Computed lattice parameter a and density of crystals of space group P4/nmm that contain oxygen

Using the unnamed code with PBEsol, we calculated the lattice parameter a and density of 9 crystals of space group P4/nmm that contain oxygen, and the results are collected in the table.

\begin{tabular}{lrr}
\hline
crystal & a (Å) & density (g/cm³) \\
\hline
WO3 & 5.315 & 6.9 \\
PbO & 3.970 & 10.0 \\
YOF & 3.811 & 5.2 \\
CuBiSeO & 3.896 & 9.0 \\
SnO & 3.770 & 6.9 \\
LaFeAsO & 3.966 & 7.1 \\
BiOF & 3.737 & 9.4 \\
LaAgSO & 4.031 & 6.8 \\
LaZnSbO & 4.187 & 6.9 \\
\hline
\end{tabular}

Among all entries, WO3 shows the largest lattice parameter a (5.315 Å) and BiOF the smallest (3.737 Å). Sorted by density, the crystals fall in no recognizable order of lattice parameter a. For WO3 and LaAgSO, the density hardly differs (6.9 g/cm³ against 6.8 g/cm³), while the lattice parameter a does (5.315 Å against 4.031 Å).